## Table of maximum zone-centre phonon frequency without LO shift, effective electron mass and formation energy for crystals that contain selenium

The table listed the maximum zone-centre phonon frequency without LO shift, effective electron mass and formation energy of 13 crystals that contain selenium, calculated with LDA in SIESTA 5.4.2.

| crystal | structure | max. phonon at Γ, no LO shift (cm⁻¹) | electron mass (mₑ) | formation energy (eV/atom) |
|---|---|---|---|---|
| MgMnTeSe | Pmm2 | 276.89 | 1.406 | -0.402 |
| MoTeSe | P6_3mc | 321.83 | 0.501 | -0.435 |
| Al3AgAs2Se2 | P-4m2 | 403.23 | 0.129 | -0.512 |
| ZnCdSe2 | P3m1 | 225.16 | 0.074 | -0.523 |
| Al2CuAsSe2 | I-4m2 | 406.95 | 0.165 | -0.534 |
| In2SeS | R3m | 273.00 | 0.080 | -0.589 |
| MoSe2 | R3m | 347.60 | 0.553 | -0.688 |
| MoSe2 | P6_3/mmc | 352.10 | 0.521 | -0.690 |
| MgPbSe2 | R3m | 276.33 | 0.496 | -0.713 |
| LiAl2AgSe4 | I-4 | 377.70 | 0.178 | -0.845 |
| Mg3Te2Se | I-4m2 | 306.41 | 0.180 | -0.958 |
| Na2Li2SeS | R3m | 319.08 | 0.297 | -1.257 |
| MgSe | rock salt | 202.28 | 0.283 | -1.343 |

The highest maximum zone-centre phonon frequency without LO shift was calculated for Al2CuAsSe2, at 406.95 cm⁻¹, and the lowest maximum zone-centre phonon frequency without LO shift for MgSe, at 202.28 cm⁻¹. No clear relation between the formation energy and the maximum zone-centre phonon frequency without LO shift appeared in this table. A mean maximum zone-centre phonon frequency without LO shift of 395.96 cm⁻¹ was found for the 3 crystals that contain aluminium, compared with 290.07 cm⁻¹ for the remainder.